### Calculated ionisation energy, minimum direct gap and electron affinity for films that contain zinc

Calculations with RPBE in GPAW 26.7.0 gave the ionisation energy, minimum direct gap and electron affinity for 9 films that contain zinc, which are tabulated below. The geometries were taken from an earlier relaxation with PBE.

```
crystal	crystal structure	film	ionisation energy (eV)	minimum direct gap (eV)	electron affinity (eV)
ZnS(110)	zinc blende	3.8 Å	6.07	3.147	2.92
ZnBeSe2(11-20)	P3m1	3.9 Å	6.06	3.764	2.37
Zn2SeS(11-20)	P3m1	5.9 Å	5.99	2.546	3.44
ZnSiN2(010)	Pna2_1	9.5 Å	5.94	2.658	3.48
ZnSnO3(100)	C2/m	18.9 Å	5.93	0.743	5.26
Zn2CdS3(100)	I-4m2	3.9 Å	5.89	2.650	3.24
ZnCdO2(11-20)	P3m1	6.9 Å	5.65	0.970	4.68
ZnCdSe2(11-20)	R3m	16.8 Å	5.58	1.289	4.29
Mg5Zn2O7(110)	–	10 Å, Zn at the surface	5.47	1.261	4.27
```

The minimum direct gap tended to fall as the electron affinity rose. The comparison of ZnSiN2(010) with Zn2SeS(11-20) ran counter to this: an electron affinity of 3.48 eV against 3.44 eV came with a minimum direct gap of 2.658 eV against 2.546 eV, so the minimum direct gap of ZnSiN2(010) was larger.

For the 3 crystals that contain oxygen, the mean electron affinity came to 4.74 eV. For the remaining crystals it came to 3.29 eV. The electron affinity ranged from 2.37 eV for ZnBeSe2(11-20) to 5.26 eV for ZnSnO3(100).